Using the unnamed code with r2SCAN+rVV10+SOC, we calculated the density and volume per atom of 11 crystals that contain gold. The table summarizes the values.

| crystal | structure | density (g/cm³) | volume per atom (Å³) |
|---|---|---|---|
| CuAu3 | Pmm2 | 17.127 | 15.9 |
| AgAu3 | Pmm2 | 17.041 | 17.0 |
| Ni5AuSn6 | R-3 | 9.438 | 17.6 |
| InAg2Au | P4/mmm | 12.197 | 18.0 |
| InAu3 | Pmm2 | 16.105 | 18.2 |
| LaCuAuGe2 | I-4m2 | 9.415 | 19.2 |
| AgAu2Sn | P-6m2 | 12.180 | 21.1 |
| Zr10CuAuSn6 | P-31m | 8.186 | 21.2 |
| Mg2GaAuS4 | I-42m | 4.269 | 21.6 |
| Zr5AuSn3 | P6_3/mcm | 8.624 | 21.6 |
| In2AuCl3 | P-3m1 | 5.483 | 26.9 |

Of the crystals in the table, CuAu3 has the highest density, at 17.127 g/cm³, and Mg2GaAuS4 has the lowest, at 4.269 g/cm³. In most cases, a higher density goes together with a smaller volume per atom.

Compare InAu3 and Ni5AuSn6: the density is higher for InAu3 (16.105 g/cm³ as opposed to 9.438 g/cm³), yet the volume per atom of InAu3 is larger, at 18.2 Å³ against 17.6 Å³. The higher density of InAu3 comes from the mass of its atoms. Its mean atomic mass is 176.43 u, compared with 100.22 u for Ni5AuSn6, and this outweighs the larger volume per atom of InAu3, because density is mass per atom divided by volume per atom. Averaged over the 3 crystals that contain silver, the density is 13.806 g/cm³, compared with 9.831 g/cm³ for the rest. The calculations do not establish that every crystal here can be made, and a few exist only on paper.